The formation energy, mean nearest-neighbour distance and density shown in the table for 7 crystals of four elements are not measured but computed, using PBEsol as implemented in the unnamed plane-wave code. The column for mean atomic mass stands apart from the rest, because it is determined by the formula rather than obtained from the calculations.

| crystal | structure | mean atomic mass (u) | formation energy (eV/atom) | mean nearest-neighbour distance (Å) | density (g/cm³) |
|---|---|---|---|---|---|
| LiTa2CuO6 | R32 | 53 | -2.40 | 1.97 | 8.17 |
| ZnIn2SnO6 | R3 | 51 | -1.60 | 2.05 | 7.02 |
| K2TaBiO6 | Amm2 | 56 | -1.92 | 2.15 | 6.85 |
| TaNbRuO6 | C2/m | 52 | -2.22 | 1.98 | 7.70 |
| GaAuPdSb | P3m1 | 124 | -0.30 | 2.66 | 10.56 |
| LaCeAl2Sn2 | P-6m2 | 95 | -0.53 | 2.86 | 6.29 |
| Al2GaIn2As5 | R3m | 73 | -0.29 | 2.49 | 4.86 |

The two ends of the table in mean nearest-neighbour distance are LaCeAl2Sn2, with 2.86 Å, and LiTa2CuO6, with 1.97 Å, the former having the largest mean nearest-neighbour distance and the latter the smallest mean nearest-neighbour distance. The table suggests that the mean nearest-neighbour distance follows the formation energy in the same direction, so that a higher formation energy generally goes along with a larger mean nearest-neighbour distance. Al2GaIn2As5 and LaCeAl2Sn2 run against this tendency. Al2GaIn2As5 has the higher formation energy (-0.29 eV/atom against -0.53 eV/atom), while its mean nearest-neighbour distance of 2.49 Å is smaller than the 2.86 Å of LaCeAl2Sn2.